### Table of bulk modulus and phonon-limited resistivity at 300 K for crystals that contain palladium

This table holds calculated bulk modulus and phonon-limited resistivity at 300 K for 12 crystals that contain palladium. The method is PBEsol, and the program is the unnamed code.

\begin{tabular}{lrrr}
\hline
crystal & structure & bulk modulus (GPa) & resistivity from phonons at 300 K (μΩ cm) \\
\hline
AgPd3 & I4/mmm & 179.4 & 13.38 \\
NiPdSi2 & Pmn2\_1 & 176.0 & 12.96 \\
Cu4PdSn & F-43m & 146.0 & 18.80 \\
ScPdSi & P-62m & 145.2 & 34.74 \\
InCuPd2 & P3m1 & 138.8 & 10.67 \\
Zr3Al3Cu2Pd & P-62m & 138.2 & 51.69 \\
AgAuPd2Sn2 & P-3m1 & 132.3 & 22.92 \\
Al2Pd & P-62m & 130.8 & 23.72 \\
NiPdSn2 & P-3m1 & 125.5 & 8.16 \\
PdTe & NiAs type & 115.9 & 21.80 \\
AgPdSnSb & P3m1 & 89.3 & 14.21 \\
PdTe2 & CdI2 type & 68.8 & 17.86 \\
\hline
\end{tabular}

Knowing the bulk modulus of a crystal in this table tells us little about its phonon-limited resistivity at 300 K. The phonon-limited resistivity at 300 K ranges from 8.16 μΩ cm for NiPdSn2 up to 51.69 μΩ cm for Zr3Al3Cu2Pd. InCuPd2 (bulk modulus 138.8 GPa) and Zr3Al3Cu2Pd (bulk modulus 138.2 GPa) are nearly level in bulk modulus. In phonon-limited resistivity at 300 K they differ clearly, 10.67 μΩ cm against 51.69 μΩ cm.